# Calculated ionisation energy and electron affinity for single layers

Below are ionisation energy and electron affinity for 8 single layers. The values come from PW91 calculations run in PySCF. Structures come from an earlier relaxation with r2SCAN.

```
crystal    ionisation energy (eV)  electron affinity (eV)
PbS                         4.494                   2.753
SnS                         4.775                   3.204
GeS                         4.980                   3.236
WMoSe4                      5.302                   3.839
Zr2TeSeS2                   5.411                   5.385
WMoSeS3                     5.710                   4.061
WMoS4                       5.860                   4.221
ZrSeS                       6.024                   5.377
```

6.024 eV for ZrSeS is the highest ionisation energy listed. The lowest is 4.494 eV, for PbS. As a rule, where the electron affinity is larger, the ionisation energy is higher too. Against the trend, Zr2TeSeS2 has a larger electron affinity than WMoS4, 5.385 eV against 4.221 eV, and an ionisation energy that is lower, 5.411 eV against 5.860 eV. Mean ionisation energy: 5.612 eV for the 4 crystals that contain selenium, 5.027 eV for the others.